Calculated values of mean nearest-neighbour distance and density for 16 crystals that contain hafnium follow. Method: optB88-vdW, program: SIESTA.

```
crystal,mean nearest-neighbour distance (Å),density (g/cm³)
HfMoS4 (P-6m2),2.4997,5.55
ZrHfCl8 (P2),2.3948,3.43
ZrHfB2 (P4/mmm),2.4374,8.35
HfTa3Si8 (Amm2),2.5535,8.31
ZrHfPb2O6 (Pmm2),2.1608,8.84
ZrHfO4 (I-4m2),2.0773,6.41
HfGa5Co (P4/mmm),2.5818,8.48
Hf2Te2SeS (P3m1),2.7108,7.36
HfTiO4 (I4_1/a),1.9073,7.44
HfO2 (I4_1/amd),2.0690,8.19
HfCl4 (P2/c),2.3836,3.99
HfSeS (P2/m),2.5968,6.74
HfSiC2 (P3m1),1.9744,7.10
Hf3Ge3N8 (Pm),1.9320,6.86
HfCd2 (P6_3/mmc),2.9091,10.84
HfRuB (P-62m),2.4160,12.20
```

No clear relation between density and mean nearest-neighbour distance appears in this table.